**Table of change in volume per atom and distance to the site's neighbours for point defects in crystals that contain scandium**

Listed below are 9 point defects in crystals that contain scandium and their change in volume per atom and distance to the site's neighbours, each computed in SIESTA with LDA.

```
crystal      crystal structure    defect  change in volume (%)  mean distance to neighbours (Å)
ScNbSe2S2                 P3m1  12.5% Cl                -0.063                            2.563
Sc2GeSb2Se7              P-3m1   4.76% I                 0.880                            3.168
Y2Sc3N5                   Immm     10% C                 1.089                            2.323
ScTaSi2O8                I-4m2  16.7% Al                 1.255                            1.720
ScAlGa2O6                   R3   8.33% N                 1.256                            2.013
Ca2Sc2P2C                P-6m2    25% Ge                 1.507                            2.967
YSc2In2N5                 R-3m     20% C                 2.262                            2.392
Sc3Al2N5                  Immm     20% C                 2.523                            2.165
Sc5InN6                  P-3m1  16.7% Si                10.508                            2.789
```

When the change in volume per atom is compared with the distance to the site's neighbours across the table, no systematic trend emerges. Of the crystals listed, Sc2GeSb2Se7 with 4.76% I has the largest distance to the site's neighbours, 3.168 Å, and ScTaSi2O8 with 16.7% Al has the smallest distance to the site's neighbours, 1.720 Å.